Computed degree of spin polarisation near the Fermi level, density of states near the Fermi level and net spin moment per atom, crystals that contain tungsten

For 6 crystals that contain tungsten I calculated the degree of spin polarisation near the Fermi level, density of states near the Fermi level and net spin moment per atom with r2SCAN, using VASP. The results are in the table. The mean atomic mass needs no calculation beyond the formula itself.

```
crystal,structure,degree of spin polarisation (%),mean atomic mass (u),DOS within 0.2 eV of the Fermi level (states/eV per atom),net moment per atom (μB)
VW3N4,P3m1,27.32,82.3,0.6,0.1
NbCo4W,F-43m,5.07,85.4,0.9,1.2
Sr2CuWO6,Fm-3m,100.00,51.9,0.2,0.1
CoPdPtW,Pmmm,16.82,136.1,1.1,0.5
Mn2AlW,Heusler,7.62,80.2,0.4,1.3
Sr2FeWO6,Fm-3m,100.00,51.1,0.2,0.4
```

Sorting by degree of spin polarisation near the Fermi level roughly reverses the order by net spin moment per atom, since higher degrees of spin polarisation near the Fermi level tend to come with smaller net spin moments per atom. One pair that does not fit is Sr2FeWO6 (degree of spin polarisation near the Fermi level 100.00 %, net spin moment per atom 0.4 μB) and VW3N4 (degree of spin polarisation near the Fermi level 27.32 %, net spin moment per atom 0.1 μB). The degree of spin polarisation near the Fermi level of Sr2FeWO6 is higher, and still its net spin moment per atom is larger.